**Table of density and volume per atom for crystals that contain arsenic**

In the table, 11 crystals that contain arsenic are listed together with their density and volume per atom, obtained from MACE-MPA-0+D3(BJ) calculations performed in MACE.

```json
[
  {"crystal": "MgHgPb2As4 (I-4)", "density (g/cm³)": 6.672, "volume per atom (Å³)": 29.2},
  {"crystal": "Zn2AsI (P3m1)", "density (g/cm³)": 4.986, "volume per atom (Å³)": 27.7},
  {"crystal": "Ga4Sb3As (Cm)", "density (g/cm³)": 5.485, "volume per atom (Å³)": 27.2},
  {"crystal": "SbAs3Te4Se2 (Pm)", "density (g/cm³)": 6.209, "volume per atom (Å³)": 27.1},
  {"crystal": "GaInAs2 (P3m1)", "density (g/cm³)": 5.354, "volume per atom (Å³)": 25.9},
  {"crystal": "GaInAs2 (P-4m2)", "density (g/cm³)": 5.370, "volume per atom (Å³)": 25.8},
  {"crystal": "AlGaSbAs (P3m1)", "density (g/cm³)": 4.771, "volume per atom (Å³)": 25.5},
  {"crystal": "Al2Ga3InAs6 (C222)", "density (g/cm³)": 4.820, "volume per atom (Å³)": 23.8},
  {"crystal": "Ga5As3P2 (R3m)", "density (g/cm³)": 4.844, "volume per atom (Å³)": 21.8},
  {"crystal": "Al3GaAsP3 (R3m)", "density (g/cm³)": 3.180, "volume per atom (Å³)": 20.8},
  {"crystal": "AlB7As8 (Fmm2)", "density (g/cm³)": 3.792, "volume per atom (Å³)": 19.2}
]
```

A broad positive relation between volume per atom and density is observed: a larger volume per atom mostly goes with a higher density. Compare Zn2AsI and SbAs3Te4Se2: the volume per atom is larger for Zn2AsI (27.7 Å³ against 27.1 Å³), whereas the density of Zn2AsI is lower (4.986 g/cm³ against 6.209 g/cm³). This does not follow the tendency.

The density is given by the mean atomic mass divided by the volume per atom. With the mass in u and the volume in Å³, the quotient is multiplied by 1.6605 to obtain g/cm³. For the subset of 4 crystals that contain aluminium, the average density amounts to 4.141 g/cm³, whereas the other crystals average 5.560 g/cm³. The calculations do not establish that every crystal listed can be made. Some of them are purely hypothetical.